The lattice parameter a and minimum direct gap of crystals of space group P-62c that contain oxygen

In this example, VASP and PBEsol were used to calculate the lattice parameter a and minimum direct gap for 10 crystals of space group P-62c that contain oxygen, and the results are collected in the table below. Keep in mind that the mean atomic mass needs no calculation of this kind, since the formula already fixes it.

| crystal | a (Å) | mean atomic mass (u) | minimum direct gap (eV) |
|---|---|---|---|
| BaAlGaBr2O3 | 5.630 | 55.2 | 2.67 |
| BaAlGaCl2O3 | 5.481 | 44.1 | 3.17 |
| BaAlAsO3F2 | 5.577 | 40.7 | 2.54 |
| BaAlGaO3F2 | 5.407 | 40.0 | 4.05 |
| Be3PbO4 | 4.596 | 37.3 | 3.37 |
| BaAlGaH2O3 | 5.525 | 35.5 | 2.75 |
| BaAlPO3F2 | 5.306 | 35.2 | 0.51 |
| BaAlBO3F2 | 4.873 | 32.6 | 6.39 |
| BaBe3O4 | 4.654 | 28.5 | 4.26 |
| CaBe3O4 | 4.548 | 16.4 | 3.81 |

As a general pattern, the mean atomic mass tends to be higher where the lattice parameter a is larger. Some crystals may not follow it. Exceptions do occur, such as BaAlGaH2O3 compared with BaAlGaO3F2. With 5.525 Å against 5.407 Å, BaAlGaH2O3 has the larger lattice parameter a, but its mean atomic mass (35.5 u) is lower than that of BaAlGaO3F2 (40.0 u). The largest lattice parameter a belongs to BaAlGaBr2O3, at 5.630 Å. At the other end sits CaBe3O4, whose lattice parameter a of 4.548 Å is the smallest in the table. Splitting the table into two groups helps. Those that contain beryllium, 3 crystals in all, average 4.599 Å in lattice parameter a, compared with 5.400 Å for the rest.

These results do not tell us which of the crystals can be made. Some of them have only ever existed on paper.